We calculated the density of states near the Fermi level and work function of 15 films that contain tantalum with r2SCAN, using the unnamed plane-wave code. The results are listed below. Before the calculations, each structure was relaxed using PBE.

| crystal | crystal structure | film | DOS within 0.2 eV of the Fermi level (states/eV per atom) | work function (eV) |
|---|---|---|---|---|
| YTaGa6(100) | I4mm | 10.0 Å | 0.388 | 4.02 |
| TaW3(0001) | R-3m | 5.6 Å | 0.886 | 4.06 |
| Ta5Nb2N7(11-20) | – | 10 Å, Nb at the surface | 0.421 | 4.06 |
| Ta3Nb2N5(11-20) | – | 7 Å, Nb at the surface | 0.479 | 4.08 |
| TaCo3Ir3Si3Ge2(100) | – | 14 Å, Ta at the surface | 0.426 | 4.10 |
| TaW2MoN4(11-20) | P3m1 | 5.8 Å | 0.503 | 4.10 |
| TiTaAl8(110) | P2/m | 10.2 Å | 0.616 | 4.22 |
| TaWSi2Ge2(100) | C2/m | 8.2 Å | 0.631 | 4.43 |
| ZrHf2TaSi4(010) | – | 11 Å, Ta at the surface | 0.601 | 4.47 |
| Ta4NbC5(100) | C2/m | 4.6 Å | 0.371 | 4.51 |
| Ta2AsP(010) | Imm2 | 5.1 Å | 0.755 | 4.62 |
| Ta2Mo3(010) | Fmmm | 4.6 Å | 1.161 | 4.62 |
| Zr3Ta2C5(100) | R-3m | 5.6 Å | 0.803 | 4.77 |
| TaNi3(100) | Pmmn | 6.4 Å | 0.440 | 4.83 |
| Ta5W2N7(11-20) | – | 10 Å, W at the surface | 0.398 | 4.88 |

Ta5W2N7(11-20) has the largest work function in the table, 4.88 eV, and YTaGa6(100) has the smallest work function, 4.02 eV. Sorting the rows by work function leaves the density of states near the Fermi level without any recognisable pattern. Similar work functions do not guarantee similar densities of states near the Fermi level: TaW3(0001) has 4.06 eV and 0.886 states/eV per atom, Ta3Nb2N5(11-20) has 4.08 eV and 0.479 states/eV per atom.